Substitution energy and density of states near the Fermi level of point defects in crystals that contain silver

This data set lists the substitution energy and density of states near the Fermi level of 14 point defects in crystals that contain silver, all calculated with r2SCAN in VASP 6.6.1.

| crystal | crystal structure | defect | substitution energy (eV) | DOS within 0.4 eV of the Fermi level (states/eV per atom) |
|---|---|---|---|---|
| AgPt3 | Cu3Au type | Ti-doped, cell of 32 atoms | -4.0 | 0.81 |
| Ag5Pb2O6 | P-31m | Sn-doped, cell of 26 atoms | -2.2 | 0.11 |
| AgAu3 | I4/mmm | Li-doped, cell of 32 atoms | -1.1 | 0.27 |
| InCu2Ag3 | P-6m2 | Pd-doped, cell of 24 atoms | -0.3 | 0.27 |
| Al5Ag | C2/m | Zn-doped, cell of 36 atoms | 0.2 | 0.35 |
| YMgAg | P-62m | Ca-doped, cell of 27 atoms | 0.2 | 0.78 |
| Ag3Au | Cu3Au type | Ga-doped, cell of 32 atoms | 0.3 | 0.26 |
| SrAg2Si2 | I4/mmm | Ba-doped, cell of 25 atoms | 0.3 | 0.30 |
| TiAg | P4/nmm | Mn-doped, cell of 32 atoms | 0.6 | 0.54 |
| InAgSe2 | R-3m | Cd-doped, cell of 28 atoms | 0.6 | 0.35 |
| Ag3BiTe4 | C2/m | Sb-doped, cell of 24 atoms | 0.6 | 0.42 |
| AgPd2Sn | P4/mmm | Au-doped, cell of 32 atoms | 0.6 | 0.48 |
| Mg4Ag3Au | Im-3m | Sn-doped, cell of 32 atoms | 0.6 | 0.28 |
| TaAgS3 | Cmcm | Mo-doped, cell of 30 atoms | 2.1 | 0.12 |

In this table, the substitution energy and the density of states near the Fermi level show no clear relation to each other. The density of states near the Fermi level ranges from 0.11 states/eV per atom for Sn-doped Ag5Pb2O6 to 0.81 states/eV per atom for Ti-doped AgPt3.

Defect energies are given for neutral defects, with atoms exchanged with the pure elements.